### Densities of states near the Fermi level across a set of crystals of space group P4/mmm

Calculated with BEEF-vdW in VASP, the densities of states near the Fermi level of 7 crystals of space group P4/mmm are collected in the table below. The crystal structures had been relaxed with r2SCAN before these calculations. The mean atomic mass is not a calculated result but follows from the formula.

| crystal | DOS within 0.2 eV of the Fermi level (states/eV per atom) | mean atomic mass (u) |
|---|---|---|
| TiNb2Mo3 | 1.118 | 87 |
| TiTa4Mo5 | 0.915 | 125 |
| Zr3AlIn2 | 0.761 | 88 |
| Ta5W4Mo | 0.718 | 174 |
| TaNb4Mo5 | 0.667 | 103 |
| NiRu2Si2Ge | 0.357 | 65 |
| NiIrSn4 | 0.346 | 121 |

The highest density of states near the Fermi level in the table belongs to TiNb2Mo3 (1.118 states/eV per atom), the lowest to NiIrSn4 (0.346 states/eV per atom). No clear link between the density of states near the Fermi level and the mean atomic mass appears among these crystals. The 4 crystals that contain molybdenum have a mean density of states near the Fermi level of 0.855 states/eV per atom, the others one of 0.488 states/eV per atom.